Each of the 16 point defects in crystals that contain nitrogen in the table was calculated with r2SCAN using VASP, and the columns give their change in volume per atom and maximum gap near the Fermi level.

| crystal | crystal structure | defect | change in volume (%) | max. gap near the Fermi level (eV) |
|---|---|---|---|---|
| Sc5Al3N8 | P-6m2 | 4.17% C | 0.46 | 0.883 |
| Sc3InN4 | I4/mmm | Ge-doped, cell of 32 atoms | -1.27 | 0.597 |
| ScAl2N3 | Immm | B-doped, cell of 30 atoms | 0.67 | 1.860 |
| Al2InN3 | Cmc2_1 | Sn-doped, cell of 24 atoms | 4.53 | 1.385 |
| Sc5GaN6 | P-3m1 | Ti-doped, cell of 48 atoms | -0.99 | 0.499 |
| Zr3N2O3 | Cmc2_1 | 25% C | 1.33 | 1.677 |
| Al3P2N | P3m1 | O-doped, cell of 24 atoms | 6.63 | 0.312 |
| GaInN2 | R3m | Cd-doped, cell of 28 atoms | 0.12 | 0.488 |
| Sn3N4 | Fd-3m | Ce-doped, cell of 28 atoms | 2.52 | 0.667 |
| Zr3Si3N8 | R3 | Ge-doped, cell of 28 atoms | 4.77 | 0.638 |
| ScN | rock salt | O-doped, cell of 32 atoms | -0.38 | 0.448 |
| InAlN2 | Cm | C-doped, cell of 36 atoms | 0.60 | 0.565 |
| AlBN2 | R3m | Ge-doped, cell of 28 atoms | 0.40 | 3.575 |
| Al7InP4N4 | Cm | 7.14% Ge | 0.70 | 0.801 |
| Al2GaIn5N8 | Cm | 20% Ge | -2.32 | 0.796 |
| YScInN3 | C2/m | 25% Cd | 0.56 | 1.660 |

Of the crystals listed, Ge-doped AlBN2 has the largest maximum gap near the Fermi level, 3.575 eV, and O-doped Al3P2N the smallest, 0.312 eV. Between the maximum gap near the Fermi level and the change in volume per atom there is no clear relation in this table.